The mean nearest-neighbour distance, surface energy, density of states near the Fermi level and maximum atomic spin moment shown for these 11 films with (11-20) faces are calculated values, obtained with PBEsol in GPAW.

| crystal | crystal structure | film | mean nearest-neighbour distance (Å) | surface energy (J/m²) | DOS within 0.2 eV of the Fermi level (states/eV per atom) | max. spin moment of an atom (μB) |
|---|---|---|---|---|---|---|
| MnZnO2(11-20) | P-6m2 | 3.6 Å | 1.9567 | 0.86 | 0.2 | 4.22 |
| CoNi(11-20) | R-3m | 3.7 Å | 2.3199 | 2.80 | 1.5 | 1.92 |
| CrCuSe2(11-20) | R3m | 7.4 Å | 2.3678 | 0.57 | 0.2 | 2.92 |
| MnCoGe(11-20) | P6_3/mmc | 8.0 Å | 2.3904 | 1.95 | 0.9 | 2.71 |
| Fe2TeSe(11-20) | P-6m2 | 3.9 Å | 2.3962 | 0.49 | 1.4 | 1.37 |
| AlCo(11-20) | R-3m | 8.0 Å | 2.4178 | 2.08 | 0.9 | 1.09 |
| CrFeTeSe(11-20) | P3m1 | 3.9 Å | 2.4261 | 0.47 | 1.1 | 2.47 |
| AlCoRh(11-20) | P3m1 | 6.7 Å | 2.4303 | 2.17 | 1.1 | 1.52 |
| Mn2BiAs(11-20) | P-6m2 | 3.8 Å | 2.4682 | 0.70 | 0.8 | 3.03 |
| CoAg(11-20) | R-3m | 8.0 Å | 2.4774 | 1.41 | 1.1 | 1.82 |
| MnCdSeS(11-20) | R3m | 5.7 Å | 2.5061 | 0.69 | 0.4 | 4.03 |

Crystals with a larger maximum atomic spin moment tend to have a lower density of states near the Fermi level. CoNi(11-20) and AlCo(11-20) do not fit the pattern. The maximum atomic spin moment of CoNi(11-20), 1.92 μB, is larger than that of AlCo(11-20), 1.09 μB, but its density of states near the Fermi level is higher: 1.5 states/eV per atom versus 0.9 states/eV per atom. At the top stands MnZnO2(11-20), whose maximum atomic spin moment of 4.22 μB is the largest in the table. At the other end lies AlCo(11-20), at 1.09 μB.